### Calculated values of formation energy and volume per atom for crystals of space group P2_1/c

The table below lists the formation energy and volume per atom of 13 crystals of space group P2_1/c. I calculated all values with PET-OMAD-S in UPET 0.3.1.

```
crystal    formation energy (eV/atom)  volume per atom (Å³)
KSb                             -0.42                37.232
PtI2                            -0.26                31.476
CsGaSe3                         -0.77                31.323
NaSb                            -0.32                29.202
BaSnS2                          -1.33                28.260
K2SnCl6                         -1.52                28.239
CsBSe3                          -0.58                28.206
Pt5Te4                          -0.23                21.489
TaInSe2S2                       -0.52                21.140
HgP4                             0.04                20.715
Pt5Se4                          -0.32                18.334
Pt5S4                           -0.40                16.433
Pd2SiGe                         -0.57                15.152
```

The volume per atom ranges from 15.152 Å³ for Pd2SiGe to 37.232 Å³ for KSb. The volume per atom and the formation energy do not appear to be related in any clear way here.